**Crystals of space group P-62m that contain phosphorus, with calculated lattice parameter a and formation energy**

This table lists the lattice parameter a and formation energy of 11 crystals of space group P-62m that contain phosphorus. All values were calculated with PBE in the unnamed code.

```
crystal     a (Å)  formation energy (eV/atom)
MgCuP        6.37                     -0.4402
Mn3Ni3AsP2   5.96                     -0.4294
Co2NiRhP2    6.02                     -0.4554
Co2NiPdP2    6.14                     -0.3516
Mn3Co3AsP2   5.91                     -0.4777
MgAuP        6.86                     -0.3190
MgAgP        6.84                     -0.2978
Ga2Ni6P      6.31                     -0.4032
Co2NiPtP2    6.15                     -0.3394
Mn2P         6.07                     -0.5413
Mn3Cu3AsP2   6.25                     -0.0699
```

As a rule, the lattice parameter a is larger where the formation energy is higher. This is a tendency, not a strict law. Co2NiPdP2 and MgCuP go against this tendency. Co2NiPdP2 has the higher formation energy of the two (-0.3516 eV/atom against -0.4402 eV/atom), yet its lattice parameter a (6.14 Å) is smaller than that of MgCuP (6.37 Å). These results do not establish that every crystal in the set can be made, and some of them exist only on paper.